### Computed mean nearest-neighbour distance and band gap for crystals of space group C2

I've put the mean nearest-neighbour distance and band gap of 10 crystals of space group C2 into the table below. The figures come from PBE calculations run in CP2K.

```
crystal,mean nearest-neighbour distance (Å),band gap (eV)
ZrRuSi2Ge2,2.657,0.00
In3Au7,2.902,0.00
In3Ag7,2.950,0.00
TiMoN,2.055,0.00
Al2Cu2TeSe3,2.464,0.67
In3Cu7,2.656,0.00
Li6HS2Cl,2.139,3.45
LuYSi2O7,1.751,4.78
SiGeSn2O8,1.755,2.54
CsCrP2Se7,2.406,0.85
```

If you compare two crystals, the one with the larger mean nearest-neighbour distance usually has the smaller band gap. Take Al2Cu2TeSe3 and TiMoN, which do not fit: the mean nearest-neighbour distance of Al2Cu2TeSe3 is larger (2.464 Å, against 2.055 Å for TiMoN), whilst its band gap is larger (0.67 eV, against 0.00 eV). For In3Cu7 2.656 Å, In3Ag7 2.950 Å, In3Au7 2.902 Å, in which each step replaces one element by the one below it in its group, the mean nearest-neighbour distance does not move steadily in one direction.

Bear in mind that these calculations say nothing about whether every one of these crystals can be made. Some are known only as predictions.